**A table of minimum optical phonon frequency and band gap for crystals that contain magnesium**

Here we summarize r2SCAN calculations in the unnamed plane-wave code of the minimum optical phonon frequency and band gap for 12 crystals that contain magnesium.

```
crystal     structure  min. optical phonon at Γ (cm⁻¹)  band gap (eV)
SrMgSi          P-6m2                            102.1           0.00
MgZn          WC type                            140.5           0.00
LaMgBN         P4/nmm                             94.3           0.00
MgCdPb2As4        I-4                             43.4           0.00
Mg3BiSb          P3m1                             67.1           0.43
MgBe2P2         P-3m1                            171.7           1.07
MgZrN2           R-3m                            164.3           1.45
MgCd5S6          P3m1                             27.0           1.83
Mg2CdHg3O6       C2/m                             69.0           1.83
Mg3CdTe4        P-43m                             46.2           2.41
Mg2ZrTiO6        I4mm                           -155.1           3.51
Mg2SiO4        spinel                            207.3           5.96
```

Taking only the 3 crystals that contain oxygen, the mean band gap is 3.77 eV. The remaining crystals average 0.80 eV. We see no clear trend linking the minimum optical phonon frequency to the band gap in this set. If you see a negative phonon frequency in this table, read it as an imaginary frequency. It means the structure would not stay in this form.